### Crystals that contain germanium: minimum direct gaps

The table lists the minimum direct gaps of 14 crystals that contain germanium, calculated with PBE0 in the unnamed plane-wave code. The crystal structures were relaxed beforehand with PBE. The mean atomic mass follows from the formula of each crystal and therefore does not depend on the calculations.

| crystal | structure | minimum direct gap (eV) | mean atomic mass (u) |
|---|---|---|---|
| Si5GeN8 | Pm | 6.3 | 23.22 |
| SiGeO4 | Cmmm | 5.4 | 27.45 |
| MgGeO3 | C2/m | 5.2 | 28.99 |
| TiGeO3 | P4mm | 4.8 | 33.70 |
| GeC | P6_3mc | 4.8 | 42.32 |
| Si4GeC5 | P3m1 | 4.5 | 24.50 |
| GeO2 | rutile | 3.8 | 34.88 |
| TiGeO4 | Cmmm | 3.6 | 30.75 |
| GeSnO4 | Cmmm | 3.2 | 42.56 |
| Hf5GeN8 | Pm | 3.1 | 76.94 |
| TaAlGe2O6 | P4/mmm | 3.0 | 44.92 |
| ZrGeN2 | R-3m | 2.5 | 47.97 |
| HfGeN2 | R-3m | 2.3 | 69.78 |
| GeSn5N8 | Pm | 2.0 | 55.59 |

The minimum direct gap ranges from 2.0 eV for GeSn5N8 to 6.3 eV for Si5GeN8. There is a general tendency for the minimum direct gap to be smaller where the mean atomic mass is higher. Compare GeC (mean atomic mass 42.32 u, minimum direct gap 4.8 eV) with TiGeO4 (mean atomic mass 30.75 u, minimum direct gap 3.6 eV). The mean atomic mass is higher for GeC, but the minimum direct gap is larger, contrary to the tendency. The mean minimum direct gap is 5.4 eV for the 3 crystals that contain silicon and 3.5 eV for all others.